Computed density, lattice parameter b and volume per atom for crystals of space group Pmc2_1 that contain phosphorus

The table below lists the density, lattice parameter b and volume per atom of 6 crystals of space group Pmc2_1 that contain phosphorus, which I calculated with LDA in GPAW. Note on the mean atomic mass: it follows from the formula and does not depend on the calculations.

| crystal | density (g/cm³) | b (Å) | mean atomic mass (u) | volume per atom (Å³) |
|---|---|---|---|---|
| AlGaAsP | 4.0 | 6.75 | 50.65 | 21.175 |
| GaInP2 | 4.6 | 6.88 | 61.62 | 22.230 |
| Al2AsP | 3.1 | 6.76 | 39.96 | 21.193 |
| Ga2AsP | 4.8 | 6.75 | 61.34 | 21.145 |
| KGe3P3 | 3.5 | 8.92 | 49.99 | 23.919 |
| GaAlP2 | 3.3 | 6.63 | 39.66 | 20.085 |

Of the crystals in the table, KGe3P3 has the largest volume per atom (23.919 Å³) and GaAlP2 the smallest (20.085 Å³). Looking at the volumes per atom and lattice parameters b together, a larger volume per atom is mostly accompanied by a larger lattice parameter b. Averaged over the 3 crystals that contain aluminium, the volume per atom is 20.818 Å³. For the remaining crystals, the mean is 22.431 Å³. As is usual for LDA, the volumes are likely slightly too small and the densities correspondingly slightly too high.